Crystals of three elements: calculated volume per atom and density of states near the Fermi level

Here we look at 9 crystals of three elements. Their volume per atom and density of states near the Fermi level, given in the table, come from calculations with PBE carried out in Quantum ESPRESSO 7.5.

```
crystal   structure  volume per atom (Å³)  DOS within 0.2 eV of the Fermi level (states/eV per atom)
Rb2WI6        Fm-3m                 42.58                                                      1.183
In2AuSn2       C2/m                 25.69                                                      0.439
TlCu2S2      I4/mmm                 19.64                                                      0.599
CuAg5Sn2         Pm                 18.48                                                      0.278
Li2InPd       F-43m                 16.41                                                      0.378
HfTaNi6       P-6m2                 12.65                                                      0.471
Zr5C2N3        C2/m                 12.50                                                      0.254
ScTaC2         R-3m                 11.74                                                      0.145
CoPtO2         R-3m                 10.49                                                      0.178
```

The density of states near the Fermi level ranges from 0.145 states/eV per atom for ScTaC2 up to 1.183 states/eV per atom for Rb2WI6. As a rule, though not without exceptions, a higher density of states near the Fermi level goes together with a larger volume per atom in this table. A case that runs against it is HfTaNi6, whose density of states near the Fermi level of 0.471 states/eV per atom exceeds the 0.278 states/eV per atom of CuAg5Sn2, while its volume per atom of 12.65 Å³ is smaller than the value for CuAg5Sn2, 18.48 Å³.

The calculations use PBE, which usually gives slightly larger volumes than measured and therefore slightly lower densities.